Calculated mean nearest-neighbour distance and net spin moment per atom of crystals of three elements

The mean nearest-neighbour distance and net spin moment per atom reported here for 9 crystals of three elements are calculated values. I obtained them with PBEsol, as implemented in Quantum ESPRESSO, and list them in the table.

```
crystal,mean nearest-neighbour distance (Å),net moment per atom (μB)
Fe2Ni9Pt (P4/mmm),2.455,0.9
VNiSb (half-Heusler),2.518,0.7
LiCuO2 (R-3m),2.023,0.5
NaCoF3 (Cmcm),2.077,0.6
TaVS4 (Cmmm),2.338,0.1
Al2Co2Cu (R3m),2.469,0.6
Rb4MoS4 (P-43m),2.750,0.2
Hf2VN3 (I4/mmm),2.144,0.1
CaMn2Sb2 (P-3m1),2.711,0.0
```

The calculated mean nearest-neighbour distance is smallest for LiCuO2, with 2.023 Å, and largest for Rb4MoS4, with 2.750 Å. Across this set, the mean nearest-neighbour distance does not follow the net spin moment per atom in any clear way.